The values below are calculated, not measured. They give the electron affinity, ionisation energy and minimum direct gap of 8 sheets that contain oxygen, from LDA runs in GPAW 26.7.0. The structures used here come from an earlier relaxation with r2SCAN+rVV10.

| crystal | form | electron affinity (eV) | ionisation energy (eV) | minimum direct gap (eV) |
|---|---|---|---|---|
| GeO | 3 layers | 4.08 | 5.14 | 1.25 |
| CdH2O2 | 4 layers | 2.72 | 4.41 | 1.74 |
| SnO | 2 layers | 3.39 | 5.45 | 2.36 |
| PbO | 2 layers | 2.74 | 5.07 | 2.59 |
| MoO3 | 2 layers | 6.97 | 8.74 | 2.65 |
| HfSnO3 | 2 layers | 2.76 | 5.22 | 3.33 |
| SnPHO3 | 2 layers | 2.44 | 6.01 | 3.89 |
| B2O3 | 4 layers | 2.99 | 7.46 | 4.97 |

The minimum direct gap ranges from 1.25 eV for GeO to 4.97 eV for B2O3. Crystals with a higher ionisation energy mostly have a larger minimum direct gap as well. There are exceptions. SnPHO3 and MoO3 are a counterexample. With 8.74 eV against 6.01 eV, MoO3 has the higher ionisation energy. But its minimum direct gap is smaller: 2.65 eV, against 3.89 eV for SnPHO3.